### Table of net spin moment per atom and density of states near the Fermi level for films with (110) faces

The table lists the net spin moment per atom and density of states near the Fermi level of 10 films with (110) faces, calculated with LDA in GPAW.

| crystal | crystal structure | film | net moment per atom (μB) | DOS within 0.2 eV of the Fermi level (states/eV per atom) |
|---|---|---|---|---|
| MnAl2Ni(110) | P4/mmm | 7.8 Å | 0.6 | 0.57 |
| MnGa(110) | P4/mmm | 5.6 Å | 1.1 | 0.76 |
| MnZn2Ni(110) | P4/mmm | 7.4 Å | 0.7 | 0.71 |
| In2CoNi(110) | P4/mmm | 4.3 Å | 0.3 | 1.26 |
| MnCrGe2(110) | Heusler | 4.1 Å | 1.1 | 0.76 |
| CeY2Te3(110) | – | 8 Å, Y at the surface | 0.2 | 2.25 |
| Mn5Ga3Sn2(110) | – | 9 Å, Sn at the surface | 1.2 | 0.59 |
| Mn5Al2Ga3(110) | – | 9 Å, Al at the surface | 1.1 | 0.67 |
| Cr3Te(110) | Fm-3m | 8.3 Å | 0.2 | 1.05 |
| MnRhP4(110) | P2/m | 9.7 Å | 0.1 | 0.53 |

The density of states near the Fermi level does not follow the net spin moment per atom in any clear way here. For the 7 crystals that contain manganese, the mean density of states near the Fermi level is 0.66 states/eV per atom, compared with 1.52 states/eV per atom for the others. The density of states near the Fermi level ranges from 0.53 states/eV per atom for MnRhP4(110) to 2.25 states/eV per atom for CeY2Te3(110).